This table covers 8 crystals that contain arsenic. Its columns hold the band gap, density and volume per atom, which we obtain from r2SCAN calculations in the unnamed code.

| crystal | structure | band gap (eV) | density (g/cm³) | volume per atom (Å³) |
|---|---|---|---|---|
| Ga2AsP | P-4m2 | 1.6 | 4.75 | 21.5 |
| Ga4AsP3 | P3m1 | 1.4 | 4.45 | 20.9 |
| LaBeAsO | P4/nmm | 1.3 | 5.67 | 17.5 |
| Ga3InAs4 | I-42m | 0.6 | 5.37 | 24.1 |
| TaAs | zinc blende | 0.0 | 8.88 | 23.9 |
| Zn2As | cubic Laves | 0.0 | 6.92 | 16.4 |
| InAs | rock salt | 0.0 | 6.86 | 23.0 |
| ZnGaAs2 | I-42d | 0.0 | 5.27 | 22.4 |

Crystals with a higher density mostly have a smaller band gap. The tendency fails for LaBeAsO against ZnGaAs2: the density of LaBeAsO is higher (5.67 g/cm³ versus 5.27 g/cm³), and still its band gap is larger (1.3 eV versus 0.0 eV).